# Crystals of three elements: minimum optical phonon frequencies

This file covers 14 crystals of three elements. Their minimum optical phonon frequencies are results of calculations with SevenNet-l3i5 in SevenNet 0.13.0, not measured values. The column of mean atomic mass is computed from composition, not from the calculations.

```json
[
  {"crystal": "NbRuO4", "structure": "Cmmm", "min. optical phonon at Γ (cm⁻¹)": 48.1, "mean atomic mass (u)": 43.00},
  {"crystal": "HfTi2C3", "structure": "C2/m", "min. optical phonon at Γ (cm⁻¹)": 134.9, "mean atomic mass (u)": 51.71},
  {"crystal": "CsClO4", "structure": "F-43m", "min. optical phonon at Γ (cm⁻¹)": 27.8, "mean atomic mass (u)": 38.73},
  {"crystal": "In2PN", "structure": "R3m", "min. optical phonon at Γ (cm⁻¹)": 63.3, "mean atomic mass (u)": 68.66},
  {"crystal": "RbSnF3", "structure": "cubic perovskite", "min. optical phonon at Γ (cm⁻¹)": -116.7, "mean atomic mass (u)": 52.23},
  {"crystal": "AgHgN", "structure": "P-6m2", "min. optical phonon at Γ (cm⁻¹)": 63.4, "mean atomic mass (u)": 107.49},
  {"crystal": "Fe2IrSn", "structure": "F-43m", "min. optical phonon at Γ (cm⁻¹)": 100.4, "mean atomic mass (u)": 105.66},
  {"crystal": "ZrNi6Mo", "structure": "Pmm2", "min. optical phonon at Γ (cm⁻¹)": 96.6, "mean atomic mass (u)": 67.42},
  {"crystal": "ZrHfSi2", "structure": "P4/mmm", "min. optical phonon at Γ (cm⁻¹)": 80.9, "mean atomic mass (u)": 81.47},
  {"crystal": "Ru4GeC3", "structure": "R3m", "min. optical phonon at Γ (cm⁻¹)": 86.2, "mean atomic mass (u)": 64.12},
  {"crystal": "CaTaO3", "structure": "cubic perovskite", "min. optical phonon at Γ (cm⁻¹)": -90.6, "mean atomic mass (u)": 53.80},
  {"crystal": "WMoN2", "structure": "P-6", "min. optical phonon at Γ (cm⁻¹)": -123.2, "mean atomic mass (u)": 76.95},
  {"crystal": "MgZnSe2", "structure": "R-3m", "min. optical phonon at Γ (cm⁻¹)": 41.6, "mean atomic mass (u)": 61.91},
  {"crystal": "CuAg2Bi", "structure": "Pmm2", "min. optical phonon at Γ (cm⁻¹)": 17.4, "mean atomic mass (u)": 122.07}
]
```

Within the table, the minimum optical phonon frequency is highest for HfTi2C3, at 134.9 cm⁻¹, and lowest for WMoN2, at -123.2 cm⁻¹. The values of the mean atomic mass and of the minimum optical phonon frequency appear unrelated across these crystals. HfTi2C3 and RbSnF3 differ little in the mean atomic mass, at 51.71 u and 52.23 u, but their minimum optical phonon frequency, 134.9 cm⁻¹ and -116.7 cm⁻¹, is distinctly different. In the phonon tables, a negative frequency denotes an imaginary frequency, which indicates that the structure is not stable in the form given.